# Crystals that contain nitrogen, with calculated longitudinal speed of sound, transverse speed of sound, density and elastic constant C44

Here you will find 7 crystals that contain nitrogen, each with its longitudinal speed of sound, transverse speed of sound, density and elastic constant C44. None of these values are measured. They come from LDA calculations run in the unnamed code.

```
crystal  structure  longitudinal speed of sound (km/s)  transverse speed of sound (km/s)  density (g/cm³)  C44 (GPa)
HfWN2        P-6m2                                 6.4                             3.766            15.34        211
TaN          P-62m                                 6.5                             3.712            14.71        214
Hf4CN2      I4/mmm                                 5.5                             3.069            13.76        134
HfTiN2      P4/mmm                                 7.3                             4.294            10.31        146
In4SbN3      P-43m                                 4.5                             1.952             6.88         33
VN       rock salt                                 9.8                             5.401             6.53        144
In4PN3       P-43m                                 5.2                             2.613             6.43         61
```

- Across the table, a higher density tends to go with a higher elastic constant C44.
- Compare HfWN2 with TaN. Although HfWN2 has the higher density (15.34 g/cm³, against 14.71 g/cm³), its elastic constant C44 of 211 GPa is lower than the 214 GPa of TaN.
- The highest density here is that of HfWN2, 15.34 g/cm³, and the lowest is that of In4PN3, 6.43 g/cm³.
- Averaging the density over the 3 crystals that contain hafnium gives 13.14 g/cm³. The same average over the other crystals gives 8.64 g/cm³.
- The density is almost the same for VN (6.53 g/cm³) and In4PN3 (6.43 g/cm³), yet the elastic constant C44 differs clearly, 144 GPa against 61 GPa.